**Mean nearest-neighbour distances for crystals of space group Cm**

Calculated values (r2SCAN, VASP) of the mean nearest-neighbour distances are tabulated for 12 crystals of space group Cm. The column of mean atomic mass was obtained from the formula alone.

```
crystal        mean atomic mass (u)  mean nearest-neighbour distance (Å)
Bi3SbTe3Se3                     137                                2.940
Cd2Hg2Te3Se                     136                                2.757
ZnHg3Se2S2                      111                                2.483
Zn2Pb3Se2S3                     101                                2.491
GeSn                             96                                2.603
AlGa2In2As3P2                    68                                2.442
HfSi2Ge2C                        65                                2.102
Al3GaIn2As3N3                    54                                2.081
Y3AlInN5                         48                                2.105
Si2Ge5C3                         46                                2.032
Sc2GaInN4                        41                                2.196
Si9Sn                            37                                2.370
```

The largest mean nearest-neighbour distance in the table is found for Bi3SbTe3Se3 (2.940 Å), the smallest for Si2Ge5C3 (2.032 Å). The mean atomic mass and the mean nearest-neighbour distance tend to increase together. Against the tendency, the mean nearest-neighbour distance of Al3GaIn2As3N3 is smaller than that of Si9Sn (2.081 Å against 2.370 Å), although Al3GaIn2As3N3 has the higher mean atomic mass (54 u against 37 u).

These results do not establish that every crystal listed can be made. Some have been described only on paper.